### Calculated net spin moment per atom and mean nearest-neighbour distance for films with (001) faces that contain cobalt

This entry covers 10 films with (001) faces that contain cobalt. Their net spin moment per atom and mean nearest-neighbour distance come from PBEsol calculations run in VASP.

```
crystal       crystal structure                     film  net moment per atom (μB)  mean nearest-neighbour distance (Å)
Co2PdPt(001)                  –   9 Å, Pd at the surface                     1.125                                 2.51
FeCo3(001)                 C2/c                    4.0 Å                     1.896                                 2.38
Co3Pd2(001)                C2/m                   12.3 Å                     1.226                                 2.46
CoRh(001)                  P2/m                   18.9 Å                     1.041                                 2.50
Co3AgPd(001)                  –   8 Å, Ag at the surface                     1.138                                 2.45
FeCoRu(001)                   –  12 Å, Ru at the surface                     1.430                                 2.41
Co2PdIr(001)                  –   9 Å, Ir at the surface                     1.084                                 2.45
Co2Pd(001)                 Immm                    4.0 Å                     1.428                                 2.42
Fe2Co(001)                 Fmmm                   11.9 Å                     2.304                                 2.39
Co4Ni(001)                 Immm                   18.3 Å                     1.431                                 2.40
```

The largest mean nearest-neighbour distance belongs to Co2PdPt(001), and the smallest to FeCo3(001). As a rule, the mean nearest-neighbour distance goes down as the net spin moment per atom goes up, though not in every case. Co3Pd2(001) does not fit this tendency. Its net spin moment per atom is larger than that of Co2PdIr(001) (1.226 μB against 1.084 μB), yet its mean nearest-neighbour distance is larger (2.46 Å against 2.45 Å).